# Crystals that contain hydrogen: densities

The table lists densities for 17 crystals that contain hydrogen, calculated with PBE in VASP. The mean atomic mass is not a calculated result. It follows from the chemical formula. The densities here come from PBE, which usually gives slightly larger volumes than measured and therefore slightly lower densities.

```json
[
  {"crystal": "TaH (rock salt)", "mean atomic mass (u)": 90.98, "density (g/cm³)": 15.0},
  {"crystal": "TaH (Cccm)", "mean atomic mass (u)": 90.98, "density (g/cm³)": 14.6},
  {"crystal": "Ta2H3 (R-3c)", "mean atomic mass (u)": 72.98, "density (g/cm³)": 13.9},
  {"crystal": "LiRe2H3 (P6/mmm)", "mean atomic mass (u)": 63.73, "density (g/cm³)": 11.9},
  {"crystal": "PrTaH2 (P6mm)", "mean atomic mass (u)": 80.97, "density (g/cm³)": 9.0},
  {"crystal": "TaH4 (I-4m2)", "mean atomic mass (u)": 37.00, "density (g/cm³)": 8.9},
  {"crystal": "PbBiH3 (P6mm)", "mean atomic mass (u)": 83.84, "density (g/cm³)": 7.7},
  {"crystal": "Os3H8 (Pm-3m)", "mean atomic mass (u)": 52.61, "density (g/cm³)": 6.6},
  {"crystal": "LiReH6 (P4/mmm)", "mean atomic mass (u)": 24.90, "density (g/cm³)": 5.7},
  {"crystal": "Cd2H (cubic Laves)", "mean atomic mass (u)": 75.28, "density (g/cm³)": 5.5},
  {"crystal": "MoH6 (P4)", "mean atomic mass (u)": 14.57, "density (g/cm³)": 3.9},
  {"crystal": "ZrGaH3 (P6/mmm)", "mean atomic mass (u)": 32.79, "density (g/cm³)": 3.6},
  {"crystal": "GaH3 (P6_3/mcm)", "mean atomic mass (u)": 18.19, "density (g/cm³)": 2.8},
  {"crystal": "Ca3H2C (P4/mmm)", "mean atomic mass (u)": 22.38, "density (g/cm³)": 2.2},
  {"crystal": "Li3H2 (P321)", "mean atomic mass (u)": 4.57, "density (g/cm³)": 0.7},
  {"crystal": "LiH5 (P-6m2)", "mean atomic mass (u)": 2.00, "density (g/cm³)": 0.7},
  {"crystal": "Li3H8 (P3m1)", "mean atomic mass (u)": 2.63, "density (g/cm³)": 0.4}
]
```

A higher mean atomic mass mostly goes with a higher density in this table. Cd2H and TaH4 do not follow this tendency. Cd2H has the higher mean atomic mass (75.28 u against 37.00 u), but its density is lower (5.5 g/cm³ against 8.9 g/cm³). Cd2H has the heavier atoms, yet it is the less dense of the two. The reason is the space they occupy: the volume per atom is 22.8 Å³ for Cd2H against 6.9 Å³ for TaH4, and density is mean atomic mass divided by volume per atom. A second exception is PbBiH3 against Ta2H3: the mean atomic mass of PbBiH3 is higher (83.84 u against 72.98 u), yet its density is lower (7.7 g/cm³ against 13.9 g/cm³). Comparing PbBiH3 and Ta2H3: PbBiH3 has the heavier atoms but also the larger volume per atom (18.0 Å³ against 8.7 Å³). Since density is mean atomic mass divided by volume per atom, the volume difference decides, and PbBiH3 is less dense. The density ranges from 0.4 g/cm³ for Li3H8 to 15.0 g/cm³ for TaH (rock salt).